The table below lists the effective hole mass, minimum direct gap, volume per atom and effective electron mass of 12 crystals that contain gallium, as calculated with AM05 in VASP.

```
crystal	structure	hole mass (mₑ)	minimum direct gap (eV)	volume per atom (Å³)	electron mass (mₑ)
AlGa2Sb3	I-4m2	0.07	0.4	29.0	0.026
AlGaAu2S4	I-4	0.24	0.4	20.6	0.092
Y3GaN4	P-43m	1.43	0.4	16.1	0.266
AlGa2As3	I-4m2	0.13	0.9	22.9	0.056
AlGa2As3	Imm2	0.13	0.9	22.9	0.057
YV2GaO8	I-4	1.77	1.8	10.8	3.005
Y2AlGa3N6	Cm	1.23	1.8	13.0	0.292
GaP	zinc blende	0.21	1.9	20.1	0.305
Sc3GaN4	P-43m	2.36	2.0	13.5	0.363
MgAlGaSe4	I-4	0.58	2.3	25.6	0.203
Al4GaBN6	P3m1	0.85	3.6	9.9	0.324
ScAlGa2O6	R3	2.10	3.8	9.9	0.378
```

For most entries, a larger volume per atom is accompanied by a smaller effective electron mass. YV2GaO8 and Al4GaBN6 run against this tendency. Although YV2GaO8 has the larger volume per atom (10.8 Å³, compared with 9.9 Å³ for Al4GaBN6), its effective electron mass of 3.005 mₑ is larger than the 0.324 mₑ of Al4GaBN6. For the 4 crystals that contain nitrogen, the mean volume per atom is 13.1 Å³. For the remaining crystals it is 20.2 Å³. Calculations of this kind do not show whether all of these crystals can be made, and some of them exist only on paper.